Table entries give the density of states near the Fermi level and maximum atomic spin moment for 6 point defects in crystals that contain silicon. These values come from PBEsol calculations carried out in VASP 6.6.1.

```
crystal	crystal structure	defect	DOS within 0.4 eV of the Fermi level (states/eV per atom)	max. spin moment of an atom (μB)
CoRuSi	P-62m	Ni-doped, cell of 27 atoms	1.1	1.3
NiMoSi	half-Heusler	Ni vacancy, cell of 23 atoms	0.9	0.3
Co5Ru2Si2Ge2	P3m1	20% Al	0.8	1.1
ThPt2Si2	Immm	25% Fe, −1.2% biaxial strain in the (100) plane	0.6	1.4
Mn2MoSi	Heusler	Mn-on-Si antisite, cell of 32 atoms	0.6	1.4
Si	I4_1/amd	Mn-doped, cell of 32 atoms	0.4	2.4
```

The density of states near the Fermi level ranges from 0.4 states/eV per atom for Mn-doped Si to 1.1 states/eV per atom for Ni-doped CoRuSi. Crystals with a higher density of states near the Fermi level tend to have a smaller maximum atomic spin moment. The tendency does not hold for Ni-doped CoRuSi and the Ni vacancy in NiMoSi. Of the two, Ni-doped CoRuSi has the higher density of states near the Fermi level, at 1.1 states/eV per atom compared with 0.9 states/eV per atom. Its maximum atomic spin moment, however, is larger: 1.3 μB compared with 0.3 μB.